Calculated substitution energy and maximum gap near the Fermi level of point defects in crystals that contain oxygen

This table reports calculated substitution energy and maximum gap near the Fermi level for 17 point defects in crystals that contain oxygen. All values come from PBEsol calculations performed in GPAW 26.7.0.

| crystal | crystal structure | defect | substitution energy (eV) | max. gap near the Fermi level (eV) |
|---|---|---|---|---|
| ZrTi3O8 | C222 | In-doped, cell of 36 atoms | 6.86 | 2.105 |
| Ba2HfTiO6 | Amm2 | Sb-doped, cell of 40 atoms | 6.08 | 1.962 |
| TiSi3O8 | Immm | N-doped, cell of 36 atoms | 4.83 | 0.767 |
| HfSnO4 | Cmmm | N-doped, cell of 24 atoms | 4.83 | 1.232 |
| GeSn3O8 | Immm | H-doped, cell of 24 atoms | 4.14 | 1.392 |
| Ba3ZrSn2O9 | P4/mmm | H-doped, cell of 30 atoms | 4.07 | 1.871 |
| MgAl2O4 | R3m | Si-doped, cell of 28 atoms | 3.80 | 1.959 |
| Zr3HfO8 | I-42m | Nb-doped, cell of 48 atoms | 3.34 | 3.411 |
| Au2O3 | Fdd2 | N-doped, cell of 30 atoms | 2.98 | 0.853 |
| GeTe2O6 | P2_1/c | Cl-doped, cell of 36 atoms | 2.44 | 1.887 |
| ZrO2 | P4_2/nmc | Ti-doped, cell of 24 atoms | 1.49 | 3.515 |
| ZrTiO4 | C2/m | Nb-doped, cell of 36 atoms | 1.42 | 2.863 |
| RbKSn2O3 | R-3m | Sb-doped, cell of 28 atoms | 1.32 | 0.823 |
| LaBiO3 | R3c | Ge-doped, cell of 30 atoms | 0.78 | 1.600 |
| CaZrTa2O8 | C2 | Nb-doped, cell of 24 atoms | 0.29 | 3.281 |
| NaScO2 | R-3m | Sr-doped, +4.5% biaxial strain in the (0001) plane, cell of 28 atoms | 0.09 | 3.871 |
| AlFeBi2O6 | R3 | Sn-doped, cell of 40 atoms | -0.04 | 0.584 |

The largest maximum gap near the Fermi level in the table belongs to Sr-doped NaScO2, with 3.871 eV. At the other end of the range lies Sn-doped AlFeBi2O6, with 0.584 eV. For the crystals listed, substitution energy and maximum gap near the Fermi level appear to be unrelated, at least in any clear way. Of the crystals in the table, 6 contain zirconium. Their maximum gap near the Fermi level averages 2.841 eV, against 1.539 eV for the others.

The defects are neutral, and their energies refer to atoms exchanged with the pure elements.